## Calculated mean nearest-neighbour distance and density of crystals of three elements

Listed below are 15 crystals of three elements, each with its mean nearest-neighbour distance and density, all calculated with rev-vdW-DF2 as implemented in CP2K.

| crystal | mean nearest-neighbour distance (Å) | density (g/cm³) |
|---|---|---|
| Rb2PtF6 (P-3m1) | 2.193 | 5.37 |
| HgRuP2 (R3m) | 2.310 | 7.12 |
| CeYAl4 (F-43m) | 2.950 | 4.52 |
| GeSnS4 (I4_1/a) | 2.300 | 3.64 |
| Ta3SiGe4 (P-43m) | 2.480 | 7.26 |
| W2Te3S (Pm) | 2.631 | 8.51 |
| NbMoS4 (Pmma) | 2.441 | 4.67 |
| Hg2TeSe (R3m) | 2.752 | 7.47 |
| ZrTi2N3 (P-3m1) | 2.164 | 6.09 |
| HfWN2 (P-3m1) | 2.216 | 15.01 |
| Cu2AgSn (F-43m) | 2.796 | 8.73 |
| GaPbTe (R-3m) | 2.765 | 6.69 |
| CdGe2I6 (P-3m1) | 3.057 | 5.04 |
| HfPbO3 (cubic perovskite) | 2.235 | 10.24 |
| ZnSnSe2 (P-6m2) | 2.597 | 4.53 |

In these data, knowledge of the density gives little indication of the mean nearest-neighbour distance. The density is highest for HfWN2, at 15.01 g/cm³, and lowest for GeSnS4, at 3.64 g/cm³.